A table of films with (001) faces that contain tin with density of states near the Fermi level and mean nearest-neighbour distance

We ran PBEsol in VASP on 9 films with (001) faces that contain tin. What came out is the density of states near the Fermi level and mean nearest-neighbour distance you see in the table.

```
crystal           crystal structure                     film  DOS within 0.2 eV of the Fermi level (states/eV per atom)  mean nearest-neighbour distance (Å)
Sn9Bi2(001)                       –   9 Å, Bi at the surface                                                        0.6                               2.9962
MnCu2Sn(001)                   Cmcm                    6.5 Å                                                        0.5                               2.6273
PdSn(001)                      Pnma                   12.6 Å                                                        0.5                               2.6571
Sn9As2(001)                       –   9 Å, As at the surface                                                        0.6                               2.8477
Zn3Sn3Sb4P2(001)                  –   14 Å, P at the surface                                                        0.3                               2.7419
Li2AgSn2(001)              I4_1/amd                   14.9 Å                                                        0.4                               2.7199
Ga2Sn(001)                        –   7 Å, Ga at the surface                                                        0.4                               3.0366
ZnSnSb2(001)                      –  14 Å, Sb at the surface                                                        0.4                               2.8722
In3Sn2(001)                       –  11 Å, Sn at the surface                                                        0.5                               3.2622
```

Which crystal has the largest mean nearest-neighbour distance? That's In3Sn2(001), at 3.2622 Å. The smallest belongs to MnCu2Sn(001), at 2.6273 Å. Sort by the density of states near the Fermi level and look at the mean nearest-neighbour distance. It jumps around. No clear relation.